The change in volume per atom and distance to the site's neighbours of point defects in crystals that contain germanium

This table covers 8 point defects in crystals that contain germanium. For each, the change in volume per atom and distance to the site's neighbours were computed with r2SCAN. The unnamed code was used.

```
crystal     crystal structure                      defect  change in volume (%)  mean distance to neighbours (Å)
ZnGeP2                  I-42d  Cd-doped, cell of 40 atoms                  1.25                             2.51
ThRu2Ge2               I4/mmm  Sn-doped, cell of 25 atoms                  1.85                             2.61
Si3Ge4Sn2C               Imm2                      25% Bi                  8.30                             2.69
MoSiGe                   I4mm  Ga-doped, cell of 27 atoms                  0.65                             2.69
GeSn4                    C2/m  As-doped, cell of 30 atoms                 −0.54                             2.72
WSiGe                    I4mm  Sn-doped, cell of 27 atoms                  1.83                             2.74
Ge                   P6_3/mmc                    12.5% Li                  3.98                             2.76
Ti2SiGe                  C2/m  Ga-doped, cell of 28 atoms                 −0.01                             2.81
```

The change in volume per atom and the distance to the site's neighbours are not related in any clear way here. Of all entries, the change in volume per atom of Si3Ge4Sn2C with 25% Bi is largest (8.30 %). That of As-doped GeSn4 is smallest (−0.54 %).